**Point defects in crystals that contain arsenic: calculated distance to the site's neighbours, change in volume per atom and maximum gap near the Fermi level**

All entries in the table below, the distance to the site's neighbours, change in volume per atom and maximum gap near the Fermi level of 14 point defects in crystals that contain arsenic, are results of calculations with r2SCAN performed in the unnamed plane-wave code.

| crystal | crystal structure | defect | mean distance to neighbours (Å) | change in volume (%) | max. gap near the Fermi level (eV) |
|---|---|---|---|---|---|
| Cd2As3I | C2/c | Te-doped, cell of 36 atoms | 2.864 | −1.02 | 1.087 |
| Al4GaInAs2P4 | C2 | S-doped, cell of 36 atoms | 2.495 | −0.67 | 1.784 |
| In5As2P3 | Cm | 25% Si | 2.584 | −0.30 | 0.491 |
| InAs | zinc blende | 6.25% Nb | 2.565 | −0.30 | 0.360 |
| Ga3InAs4 | P-43m | Zn-doped, cell of 32 atoms | 2.457 | −0.26 | 0.610 |
| ZnInAsTe | R3m | Bi-doped, cell of 28 atoms | 2.713 | 0.31 | 0.365 |
| Al4As3P | Amm2 | Ge-doped, cell of 64 atoms | 2.446 | 0.52 | 1.539 |
| Mg2Si2AsP3 | C2 | Te-doped, cell of 64 atoms | 2.713 | 0.56 | 1.516 |
| Ga2AsP | Cm | 11.1% Se, −0.75% biaxial strain in the (11-20) plane | 2.525 | 0.69 | 1.453 |
| Al2Ga4SbAs5 | Pm | Te-doped, cell of 48 atoms | 2.699 | 0.85 | 0.736 |
| Ga2SbAs | Pmm2 | 8.33% Sn | 2.608 | 0.94 | 0.217 |
| Al2GaAs2P | Cm | 11.1% Te | 2.665 | 1.24 | 1.766 |
| AlGa5As3P3 | Pm | Te-doped, cell of 24 atoms | 2.676 | 2.96 | 1.344 |
| Al8SbAs7 | C2 | 14.3% Sn | 2.643 | 3.54 | 1.040 |

The maximum gap near the Fermi level is largest for S-doped Al4GaInAs2P4 (1.784 eV) and smallest for Ga2SbAs with 8.33% Sn (0.217 eV). No clear connection between the maximum gap near the Fermi level and the distance to the site's neighbours emerges from these data.